Calculated values of mean nearest-neighbour distance and density for 10 crystals that contain lead follow. Method: SevenNet-l3i5. Program: SevenNet. Mean atomic mass: from the formula, not computed.

```
crystal                    mean atomic mass (u)  mean nearest-neighbour distance (Å)  density (g/cm³)
AgPb3 (Fm-3m)                             182.4                                3.330             10.7
Pb2TeSe (Pmmm)                            155.2                                3.150              7.9
PbSe (CsCl type)                          143.1                                3.268              8.8
Pb5Te2S3 (R-3m)                           138.7                                3.095              7.6
HfSnPb2O6 (Fm-3m)                          80.8                                2.241              9.5
CsPbF3 (cubic perovskite)                  79.4                                2.653              5.6
TaNbAl2Pb4O12 (I4/mmm)                     67.4                                2.110              8.9
BaRu2PbO6 (P4/mmm)                         64.3                                2.170              8.2
Ti2SnPbO6 (P4/mmm)                         51.8                                2.143              6.9
Nb6PbO16 (Amm2)                            44.4                                1.991              5.4
```

In most cases, the mean nearest-neighbour distance is larger where the mean atomic mass is higher. Compare Pb2TeSe and PbSe: mean atomic mass 155.2 u against 143.1 u, mean nearest-neighbour distance 3.150 Å against 3.268 Å. Despite the higher mean atomic mass, Pb2TeSe has the smaller mean nearest-neighbour distance. Of all entries, AgPb3 shows the largest mean nearest-neighbour distance (3.330 Å) and Nb6PbO16 the smallest mean nearest-neighbour distance (1.991 Å).